Below are calculated volume per atom, net spin moment per atom outside the frozen 4f shells and formation energy for 6 crystals that contain boron. The values come from PBE+U calculations run in VASP 6.6.1. The mean atomic mass follows directly from the composition and is not a calculated quantity.

| crystal | structure | mean atomic mass (u) | volume per atom (Å³) | net moment per atom, without frozen 4f (μB) | formation energy (eV/atom) |
|---|---|---|---|---|---|
| EuEr4Fe2B7 | Cmmm | 72 | 15.5 | 0.494 | −0.011 |
| PrMn3B4O12 | R32 | 27 | 10.7 | 0.600 | −2.645 |
| EuTbNi2B8 | I4/mmm | 43 | 10.4 | 0.580 | −0.476 |
| GdTbNi2B8 | I4/mmm | 43 | 10.2 | 0.603 | −0.567 |
| GdDyNi2B8 | I4/mmm | 44 | 10.1 | 0.603 | −0.568 |
| SmGdB12 | P4/mmm | 31 | 9.9 | 0.000 | −0.434 |

Crystals with a larger net spin moment per atom outside the frozen 4f shells tend to have a lower formation energy. GdTbNi2B8 and PrMn3B4O12 do not follow this: GdTbNi2B8 has the larger net spin moment per atom outside the frozen 4f shells (0.603 μB against 0.600 μB), but its formation energy is higher (−0.567 eV/atom against −2.645 eV/atom).

Some of the crystals exist only on paper. The calculations do not settle which can be made.